## Calculated density of states near the Fermi level and density for crystals that contain platinum

Values of density of states near the Fermi level and density for 14 crystals that contain platinum follow. They were calculated with PBE in VASP.

```
crystal     structure  DOS within 0.2 eV of the Fermi level (states/eV per atom)  density (g/cm³)
KYPt2Bi2         Pmm2                                                       0.30              9.9
Pt3SiGe          Cmcm                                                       0.35             14.2
Cu5Pt          P4/mmm                                                       0.36             11.2
Al4NiPtIr2         Pm                                                       0.39             11.1
PtBi2            P31m                                                       0.40             12.5
Al5Co2Pt3        C2/m                                                       0.43             10.3
HfPt3Si4           Pm                                                       0.49             11.2
Fe3NiPdPt        Pmm2                                                       0.61             11.1
Cu3Pt2         I4/mmm                                                       0.63             14.3
VPtSiGe            Pm                                                       0.64              9.4
SrTiGa2Pt2       Imm2                                                       0.69              9.2
Co2PtRh          Cmmm                                                       1.35             13.1
Ni7Pt           Fm-3m                                                       1.62             10.8
Ni4PdPt          R-3m                                                       1.74             11.0
```

The density does not follow the density of states near the Fermi level in any clear way here. The density of states near the Fermi level hardly separates Cu3Pt2 (0.63 states/eV per atom) from VPtSiGe (0.64 states/eV per atom), while the density does, at 14.3 g/cm³ and 9.4 g/cm³. Ni4PdPt has the highest density of states near the Fermi level (1.74 states/eV per atom), KYPt2Bi2 the lowest density of states near the Fermi level (0.30 states/eV per atom). PBE usually gives volumes slightly larger than measured, and so densities slightly too low.